Using MACE 0.3.16 and MACE-MPA-0, the elastic constant C44, minimum optical phonon frequency and elastic constant C12 were calculated for 15 crystals of two elements. The results are tabulated below.

| crystal | C44 (GPa) | min. optical phonon at Γ (cm⁻¹) | C12 (GPa) |
|---|---|---|---|
| Ba3P (P6_3/mcm) | 1 | 32.66 | 4 |
| SrC2 (I4/mmm) | 2 | 198.49 | 52 |
| Ti3Mo (Fm-3m) | 9 | 131.21 | 109 |
| CdTe (wurtzite) | 10 | 27.41 | 29 |
| LaIn3 (Cu3Au type) | 36 | 66.76 | 32 |
| Cu5Pt (P-3m1) | 48 | 47.46 | 117 |
| Al3Rh (Cu3Au type) | 58 | 129.16 | 121 |
| FeSi3 (Fm-3m) | 68 | -69.60 | 168 |
| NbO2 (P4_2/mnm) | 70 | 98.72 | 209 |
| Ge3N4 (P31c) | 73 | 114.03 | 108 |
| FeCu3 (Cu3Au type) | 84 | 150.92 | 119 |
| TaPt2 (I4/mmm) | 93 | 114.41 | 291 |
| TaN (WC type) | 111 | 420.70 | 299 |
| V2N (rutile) | 124 | 31.97 | 333 |
| MnW3 (R-3m) | 127 | 101.32 | 173 |

Taken as a whole, the entries with a higher elastic constant C12 also show a higher elastic constant C44 in most cases. A case that does not fit is the comparison of Al3Rh (elastic constant C12 121 GPa, elastic constant C44 58 GPa) with Ge3N4 (elastic constant C12 108 GPa, elastic constant C44 73 GPa), where the higher elastic constant C12 is accompanied by a lower elastic constant C44. A further exception is SrC2 compared with CdTe: the elastic constant C12 of SrC2 is higher (52 GPa against 29 GPa), yet its elastic constant C44 is lower (2 GPa against 10 GPa). Splitting the table by whether the crystals contain nitrogen gives mean elastic constants C12 of 247 GPa for those 3 and 119 GPa for the rest. Ti3Mo and Ge3N4 have nearly the same elastic constant C12 (109 GPa and 108 GPa) but clearly different elastic constants C44 (9 GPa and 73 GPa). Of all entries, V2N shows the highest elastic constant C12 (333 GPa). At the other end stands Ba3P, with 4 GPa.

In the table of phonon frequencies, negative values denote imaginary frequencies. Where these appear, the structure is not stable in the form given.